### Calculated density of states near the Fermi level, work function and surface energy for films with (001) faces

For 8 films with (001) faces, the density of states near the Fermi level, work function and surface energy below were calculated with PBEsol in Quantum ESPRESSO.

\begin{tabular}{lrrrrr}
\hline
crystal & crystal structure & film & DOS within 0.2 eV of the Fermi level (states/eV per atom) & work function (eV) & surface energy (J/m²) \\
\hline
Ta2C(001) & Pbcn & 8.1 Å & 0.756 & 3.706 & 4.0 \\
ZrNi(001) & Cmcm & 4.0 Å & 1.058 & 4.005 & 2.0 \\
Ta2MoSi6(001) & C222 & 6.5 Å & 0.829 & 4.100 & 2.5 \\
W2Mo(001) & I4/mmm & 4.7 Å & 2.027 & 4.275 & 4.5 \\
FeCo(001) & P2/c & 8.0 Å & 0.954 & 4.500 & 2.9 \\
TiC(001) & rock salt & 12.9 Å & 0.143 & 4.608 & 1.9 \\
AlAs(001) & rock salt & 7.9 Å & 0.538 & 4.858 & 0.6 \\
CuAu2(001) & C2/c & 9.1 Å & 0.291 & 5.175 & 1.1 \\
\hline
\end{tabular}

The density of states near the Fermi level is highest for W2Mo(001) (2.027 states/eV per atom) and lowest for TiC(001) (0.143 states/eV per atom). The density of states near the Fermi level tends to be higher where the surface energy is higher. Ta2C(001) runs against this: its surface energy is higher than that of ZrNi(001) (4.0 J/m² against 2.0 J/m²), but its density of states near the Fermi level is lower (0.756 states/eV per atom against 1.058 states/eV per atom).